The table listed the mean nearest-neighbour distance, band gap, surface energy and ionisation energy of 11 films that contain sulfur, calculated with PBEsol in VASP 6.6.1.

```
crystal,crystal structure,film,mean nearest-neighbour distance (Å),band gap (eV),surface energy (J/m²),ionisation energy (eV)
Na2CdSnS4(001),I-42m,9.9 Å,2.567,0.4,0.808,6.12
Ba2ZrS4(100),I4/mmm,7.4 Å,2.657,0.9,0.544,4.34
ZrS2(001),P2_1/c,9.3 Å,2.451,1.0,0.914,5.37
GaBSO2(010),Ima2,13.5 Å,1.656,1.2,0.477,6.27
CdS(11-20),wurtzite,8.3 Å,2.470,1.9,0.386,6.13
Cd4TeSeS2(010),Cm,4.3 Å,2.504,2.3,0.258,5.89
Zn2CdSeS2(100),Imm2,3.9 Å,2.297,2.3,0.350,5.81
MgZnCd2S4(010),Cm,8.0 Å,2.364,2.3,0.420,6.28
MgZn3S4(100),Pmn2_1,9.6 Å,2.296,2.7,0.490,6.13
Mg3Se2S(010),Cmc2_1,7.2 Å,2.432,2.9,0.488,6.35
MgCdS2(11-20),P3m1,4.1 Å,2.393,2.9,0.438,6.47
```

The crystals with the larger band gap generally also had the higher ionisation energy. Not every crystal followed this tendency. Cd4TeSeS2(010), with a band gap of 2.3 eV, had a larger band gap than GaBSO2(010) (1.2 eV), yet its ionisation energy of 5.89 eV was lower than the 6.27 eV of GaBSO2(010).